Crystals that contain strontium: refractive index and band gap

For this table I ran VASP with PBEsol+D3(BJ) on 6 crystals that contain strontium and took their refractive index and band gap from the output. Before these calculations I had relaxed the crystal structures with r2SCAN.

<table>
<tr><th>crystal</th><th>long-wavelength refractive index</th><th>band gap (eV)</th></tr>
<tr><td>SrCl2 (Pnnm)</td><td>1.629</td><td>5.254</td></tr>
<tr><td>SrCl2 (fluorite)</td><td>1.722</td><td>5.106</td></tr>
<tr><td>SrSiO3 (cubic perovskite)</td><td>1.994</td><td>2.873</td></tr>
<tr><td>SrCa2As2 (P-3m1)</td><td>2.727</td><td>1.488</td></tr>
<tr><td>SrBi2O6 (P-31m)</td><td>2.075</td><td>1.319</td></tr>
<tr><td>Sr2SiGeO6 (Fm-3m)</td><td>2.073</td><td>1.315</td></tr>
</table>

I see a general trend: a larger band gap usually comes with a lower refractive index. An exception I noticed is SrCa2As2: its band gap of 1.488 eV is above the 1.315 eV of Sr2SiGeO6, but its refractive index, 2.727, is higher than the 2.073 I get for Sr2SiGeO6. SrCa2As2 comes out on top in refractive index at 2.727, while SrCl2 (Pnnm) sits at the bottom with 1.629.